We collect here the mean nearest-neighbour distance and work function of 15 films with (111) faces. PBEsol calculations in GPAW 26.7.0 provide every value.

```
crystal         crystal structure                     film  mean nearest-neighbour distance (Å)  work function (eV)
Pt(111)                       fcc                    9.0 Å                                 2.76                5.79
NiAu3(111)             Cu3Au type                   11.5 Å                                 2.75                5.30
Co3Mo(111)             Cu3Au type                    8.2 Å                                 2.41                5.24
Co(111)                       fcc                    6.0 Å                                 2.43                5.16
Fe3Ni(111)             Cu3Au type                    8.0 Å                                 2.47                5.12
Ru(111)                       fcc                    8.7 Å                                 2.58                5.07
NbCo3(111)             Cu3Au type                    8.3 Å                                 2.47                4.97
Ag(111)                         –  12 Å, Ag at the surface                                 2.87                4.66
Ti2Al3Ir3(111)                  –   9 Å, Ir at the surface                                 2.57                4.55
Li2InCd(111)                    –   8 Å, In at the surface                                 2.83                4.29
Mo(111)                         –   8 Å, Mo at the surface                                 2.56                4.11
Cd(111)                       fcc                   22.7 Å                                 3.07                4.07
Y2Al3In3(111)                   –  10 Å, Al at the surface                                 3.02                3.86
SrBi3(111)                      –  12 Å, Bi at the surface                                 3.38                3.74
LuIn3(111)             Cu3Au type                    5.2 Å                                 3.01                3.74
```

As a rule, the crystals with the larger mean nearest-neighbour distance show the smaller work function. One exception involves Pt(111) and NbCo3(111). Although Pt(111) has the larger mean nearest-neighbour distance, with 2.76 Å against 2.47 Å, its work function of 5.79 eV is larger than that of NbCo3(111), 4.97 eV. Co3Mo(111) has the smallest mean nearest-neighbour distance of the set and SrBi3(111) the largest, with 2.41 Å and 3.38 Å.